### Computed elastic constant C13, shear modulus and elastic constant C33 across crystals of space group P-3m1

For 15 crystals of space group P-3m1 I computed the elastic constant C13, shear modulus and elastic constant C33 with MACE-MPA-0+D3(BJ) in MACE 0.3.16, and the results are collected in the table below. Unlike the other columns, the mean atomic mass is simply worked out from the formula.

| crystal | mean atomic mass (u) | C13 (GPa) | shear modulus (GPa) | C33 (GPa) |
|---|---|---|---|---|
| Al2GaInO6 | 33.45 | 125.14 | 91.92 | 335.06 |
| Ba2Ti3PbO9 | 51.30 | 101.70 | 103.82 | 334.77 |
| K3TaSb2O9 | 45.72 | 93.35 | 111.40 | 285.07 |
| ScGa2InO6 | 39.52 | 124.35 | 75.86 | 256.73 |
| LaIn2SbO6 | 58.63 | 92.69 | 47.16 | 169.24 |
| LaIn2PO6 | 49.55 | 85.84 | 38.79 | 156.92 |
| LaIn2AsO6 | 53.95 | 85.70 | 41.47 | 148.98 |
| ZnH2O2 | 19.88 | 33.23 | 37.34 | 133.51 |
| MgH2O2 | 11.66 | 18.35 | 47.57 | 96.66 |
| Rb2LiFeF6 | 34.77 | 3.52 | 11.44 | 83.12 |
| CaMg2Sb2 | 66.44 | 23.31 | 27.08 | 73.60 |
| CaMg2Bi2 | 101.33 | 24.54 | 22.82 | 68.15 |
| Bi4P2Se3 | 126.09 | 36.12 | 15.44 | 51.94 |
| Bi4Sb2Se3 | 146.26 | 31.90 | 15.88 | 41.59 |
| ZrHf4Se10 | 106.33 | 5.54 | 25.31 | 38.81 |

Crystals with a higher elastic constant C33 tend to have a higher elastic constant C13 as well, though the trend is not strict. The trend breaks for MgH2O2 relative to Bi4P2Se3, where a higher elastic constant C33 (96.66 GPa rather than 51.94 GPa) comes with an elastic constant C13 that is lower, namely 18.35 GPa rather than 36.12 GPa. In the sequence LaIn2PO6 85.84 GPa, LaIn2AsO6 85.70 GPa, LaIn2SbO6 92.69 GPa, the elastic constant C13 changes direction along the way rather than moving one way throughout. These results do not show whether each crystal can be made in practice, and some of them exist only on paper.